Calculated mean nearest-neighbour distance and maximum zone-centre phonon frequency without LO shift of crystals of space group Pmm2

This table contains mean nearest-neighbour distance and maximum zone-centre phonon frequency without LO shift of 8 crystals of space group Pmm2, computed at the PET-OMat-S level with UPET. The mean atomic mass was obtained from the formula, not from the calculations.

| crystal | mean atomic mass (u) | mean nearest-neighbour distance (Å) | max. phonon at Γ, no LO shift (cm⁻¹) |
|---|---|---|---|
| LaTaPb2O6 | 83.0 | 2.10 | 816.4 |
| ZrHf3Si2Ge2 | 103.5 | 2.73 | 333.2 |
| Ti2NbNiSi8 | 39.3 | 2.49 | 440.3 |
| NiAg3 | 95.6 | 2.78 | 191.3 |
| Si3Ge5 | 55.9 | 2.42 | 448.7 |
| MnZn2NiTe4 | 94.3 | 2.60 | 203.1 |
| Cu3Ag3Bi2 | 116.5 | 2.74 | 175.4 |
| CdPbTeSe | 131.5 | 2.83 | 142.2 |

LaTaPb2O6 shows the highest maximum zone-centre phonon frequency without LO shift of the table and CdPbTeSe the lowest. In general, the mean nearest-neighbour distance is smaller where the maximum zone-centre phonon frequency without LO shift is higher. One exception is given by ZrHf3Si2Ge2 and MnZn2NiTe4, with values of maximum zone-centre phonon frequency without LO shift of 333.2 cm⁻¹ and 203.1 cm⁻¹ and values of mean nearest-neighbour distance of 2.73 Å and 2.60 Å. Here the crystal with the higher maximum zone-centre phonon frequency without LO shift, ZrHf3Si2Ge2, has the larger mean nearest-neighbour distance.